The table below lists the band gaps of 9 crystals that contain sodium, as calculated with HSEsol in the unnamed plane-wave code. The underlying structures are those obtained from an earlier relaxation with PBEsol. Unlike the other columns, the mean atomic mass is determined by the formula alone and was not calculated.

| crystal | structure | mean atomic mass (u) | band gap (eV) |
|---|---|---|---|
| NaLiO2 | P3m1 | 15.48 | 3.950 |
| NaAlO2 | R-3m | 20.49 | 6.683 |
| Na4TiP2O9 | Cmme | 21.61 | 4.510 |
| Na2Li2AsBr | R3m | 35.78 | 0.595 |
| NaLiSe2 | P3m1 | 46.97 | 1.169 |
| NaCdP | P6_3mc | 55.46 | 0.769 |
| NaSnP | P6_3mc | 57.56 | 1.091 |
| Na2LiCuTe2 | P-6m2 | 61.94 | 1.816 |
| NaHgP | P6_3mc | 84.85 | 0.000 |

At the upper end of the range of band gaps stands NaAlO2 with 6.683 eV, and at the lower end NaHgP with 0.000 eV. A larger band gap is usually accompanied by a lower mean atomic mass in this table. Not every crystal fits. Na2LiCuTe2 has a larger band gap than Na2Li2AsBr (1.816 eV against 0.595 eV), but a higher mean atomic mass (61.94 u against 35.78 u). Averaged over the 3 crystals that contain oxygen, the band gap is 5.048 eV. For the remaining crystals the average is 0.907 eV.

The calculations say nothing about whether all of these crystals can be prepared, and some of them have so far existed only on paper.